**Minimum direct gap, volume per atom and density for a set of crystals that contain selenium**

The minimum direct gap, volume per atom and density of 20 crystals that contain selenium were calculated with RPBE in SIESTA, and the results are collected in the following table.

| crystal | minimum direct gap (eV) | volume per atom (Å³) | density (g/cm³) |
|---|---|---|---|
| MgHgTeSe (R3m) | 0.18 | 33.9 | 5.290 |
| ZnCd3Sn2Se5S (P3m1) | 0.78 | 32.1 | 4.596 |
| SnPb4Se5 (I4/mmm) | 0.43 | 31.4 | 7.091 |
| Cd3SnSe2S2 (P3m1) | 1.03 | 30.7 | 4.584 |
| CdPbTeSe (R3m) | 0.87 | 30.7 | 7.124 |
| CdPb2Se3 (P-3m1) | 0.76 | 29.3 | 7.216 |
| Cd3HgSe2S2 (P3m1) | 0.35 | 28.8 | 5.479 |
| MgSe (zinc blende) | 2.67 | 28.2 | 3.037 |
| MgCd3Se2S2 (P3m1) | 1.22 | 28.1 | 4.318 |
| MgCdSeS (P3m1) | 1.46 | 27.8 | 3.693 |
| Mg2Zn3Cd2Se7 (R3m) | 1.08 | 27.3 | 4.437 |
| ZnCdSeS (R3m) | 1.28 | 25.6 | 4.683 |
| Mg2PbSe3 (P-3m1) | 1.39 | 25.1 | 5.426 |
| ZnBe2Cd3Se5S (P3m1) | 0.81 | 24.8 | 4.735 |
| Zn2Cd2SeS3 (Pm) | 1.14 | 24.6 | 4.485 |
| Mg2Zn2SeS3 (Pm) | 2.16 | 23.4 | 3.146 |
| Mg2HgSe3 (P-3m1) | 0.88 | 23.1 | 5.831 |
| Mg2GeSe3 (P-3m1) | 1.35 | 22.9 | 4.322 |
| Mg2CdSe3 (P-3m1) | 1.61 | 22.8 | 4.820 |
| Mg2ZnCdSe4 (P4mm) | 0.71 | 22.3 | 5.042 |

A larger minimum direct gap is, for most entries, accompanied by a lower density. One exception concerns Mg2PbSe3 and ZnCd3Sn2Se5S. The minimum direct gap is larger for Mg2PbSe3 (1.39 eV) than for ZnCd3Sn2Se5S (0.78 eV), whereas the density is higher for Mg2PbSe3 (5.426 g/cm³) than for ZnCd3Sn2Se5S (4.596 g/cm³).

The 4 crystals that contain lead have a mean density of 6.714 g/cm³, compared with 4.531 g/cm³ for the others. No crystal in the table exceeds the density of CdPb2Se3 (7.216 g/cm³), and none falls below that of MgSe (3.037 g/cm³).